### Results for films with (0001) faces: density of states near the Fermi level and surface energy

This table collects the density of states near the Fermi level and surface energy of 10 films with (0001) faces. The values come from LDA calculations carried out in SIESTA 5.4.2.

```
crystal,crystal structure,film,DOS within 0.2 eV of the Fermi level (states/eV per atom),surface energy (J/m²)
In3Ni2(0001),P-3m1,10.6 Å,0.45,1.438
Rh(0001),hcp,10.8 Å,1.58,2.638
Ag3Au2(0001),R-3m,11.8 Å,0.27,1.487
Ni3S2(0001),R32,9.3 Å,0.82,1.848
CoNi2(0001),CdI2 type,6.0 Å,1.43,2.819
Li5In4(0001),P-3m1,8.8 Å,0.26,0.803
Ni3Sn(0001),P6_3/mmc,4.2 Å,1.42,2.012
RhRu2(0001),CdI2 type,13.2 Å,1.30,3.549
Cu(0001),hcp,12.5 Å,0.31,2.198
Mg(0001),R-3m,13.1 Å,0.42,0.714
```

A higher surface energy generally goes with a higher density of states near the Fermi level. An exception is Ag3Au2(0001). With a higher surface energy than Mg(0001) (1.487 J/m² and 0.714 J/m²), it has the lower density of states near the Fermi level (0.27 states/eV per atom and 0.42 states/eV per atom).